### Computed minimum direct gaps of crystals that contain zinc

I ran PBE calculations in FLEUR for 17 crystals that contain zinc, and the table collects the resulting minimum direct gaps. All structures used here come from an earlier relaxation with r2SCAN. The mean atomic mass in the table is not a calculated result. It follows directly from the formula.

```
crystal            mean atomic mass (u)  minimum direct gap (eV)
MgZnO2 (R3m)                      30.42                     1.73
CaZn2O3 (I4/mmm)                  36.47                     1.84
ZnS (P6_3mc)                      48.72                     2.19
ZnCdSeS (P3m1)                    72.21                     0.80
Zn2Ga3InO8 (R-3m)                 41.62                     2.12
Zn2SnO4 (Pbam)                    44.78                     1.43
ZnIn2S4 (I-4)                     60.47                     1.64
Ca2ZnN2 (I4/mmm)                  34.71                     1.03
ZnSiN2 (R-3m)                     30.37                     2.87
ZnS (zinc blende)                 48.72                     2.18
ZnCdSeS (Pm)                      72.21                     0.92
ZnCd2Te2Se (Imm2)                104.06                     0.56
LiZnSb (P6_3mc)                   64.69                     0.45
MgZn2O3 (I4/mmm)                  33.84                     2.76
ZnCdSe2 (P-4m2)                   83.93                     0.78
ZnGeO2 (Cmmm)                     42.50                     0.82
ScZn2Se3F (P-6m2)                 61.66                     1.27
```

In most cases, a crystal whose mean atomic mass is higher has a minimum direct gap that is smaller. ZnS (P6_3mc) goes against this. Its mean atomic mass is higher than that of Ca2ZnN2 (48.72 u against 34.71 u), yet its minimum direct gap is larger (2.19 eV against 1.03 eV). ZnSiN2 has the largest minimum direct gap, at 2.87 eV, while LiZnSb has the smallest, at 0.45 eV. With mean atomic masses of 30.42 u and 30.37 u, MgZnO2 and ZnSiN2 are very close in mean atomic mass. Their minimum direct gaps, 1.73 eV and 2.87 eV, are not. Among the crystals, 4 contain cadmium. Their average minimum direct gap is 0.77 eV, against 1.72 eV for the rest of the table.